### Calculated values for crystals that contain carbon, minimum optical phonon frequency and net spin moment per atom

For 6 crystals that contain carbon we calculated the minimum optical phonon frequency and net spin moment per atom with PBEsol, using the unnamed plane-wave code. The results are collected in the table below.

```
crystal,structure,min. optical phonon at Γ (cm⁻¹),net moment per atom (μB)
NbCrC2,P4/mmm,186.4,0.42
Mn3In2Re3C2,Pmmm,70.4,0.68
NbMnC,Pnc2,97.9,0.46
ZrCrCN,P4/mmm,115.5,0.53
Ti3CN,R3m,147.2,0.05
Mn3In2Re3C2,P-4m2,74.4,0.64
```

In most rows, a higher minimum optical phonon frequency is paired with a smaller net spin moment per atom. Treat this as a tendency, not a rule. A counterexample: NbCrC2 (minimum optical phonon frequency 186.4 cm⁻¹, net spin moment per atom 0.42 μB) and Ti3CN (minimum optical phonon frequency 147.2 cm⁻¹, net spin moment per atom 0.05 μB). The minimum optical phonon frequency of NbCrC2 is higher, yet its net spin moment per atom is larger. For the 3 crystals that contain manganese, the mean minimum optical phonon frequency comes to 80.9 cm⁻¹. For all others it comes to 149.7 cm⁻¹.